Computed elastic constant C44, elastic constant C13 and formation energy for a set of crystals that contain indium

This table contains 16 crystals that contain indium. For each, the elastic constant C44, elastic constant C13 and formation energy were calculated with PBEsol in GPAW 26.7.0.

| crystal | C44 (GPa) | C13 (GPa) | formation energy (eV/atom) |
|---|---|---|---|
| InAsS4 (I-4) | 17 | 18.2 | −0.21 |
| MnInF3 (R3m) | 23 | 51.6 | −1.92 |
| Rb2ScInSe4 (I-42m) | 11 | 10.5 | −1.17 |
| InAg2Au (P-3m1) | 29 | 86.7 | 0.01 |
| AlInS3 (R32) | 32 | 57.3 | −0.83 |
| ScIn2N3 (P3m1) | 39 | 88.5 | −0.56 |
| RbInSe2 (R-3m) | 21 | 23.8 | −0.83 |
| ZrZn2In (P4/mmm) | 73 | 69.7 | −0.34 |
| KInSe2 (I4/mcm) | 10 | 8.8 | −0.89 |
| Li3In (I4/mmm) | 31 | 25.0 | −0.25 |
| In2PN (P-4m2) | 44 | 74.5 | 0.03 |
| Rb2LiInCl6 (P4/mmm) | 7 | 10.1 | −1.64 |
| GaInAs2 (P-4m2) | 42 | 47.9 | −0.24 |
| NaInTe2 (R-3m) | 18 | 18.2 | −0.51 |
| InCu2Au (P-3m1) | 49 | 105.5 | 0.12 |
| LuIn2Si (P4/mmm) | 36 | 57.4 | −0.31 |

The elastic constant C44 and the elastic constant C13 tend to rise together: where the elastic constant C44 is higher, the elastic constant C13 is mostly higher as well. GaInAs2 and InAg2Au depart from this tendency. The elastic constant C44 of GaInAs2 is higher (42 GPa against 29 GPa), but its elastic constant C13 is lower (47.9 GPa against 86.7 GPa). In the table, the elastic constant C44 of ZrZn2In (73 GPa) is the highest, and that of Rb2LiInCl6 (7 GPa) the lowest.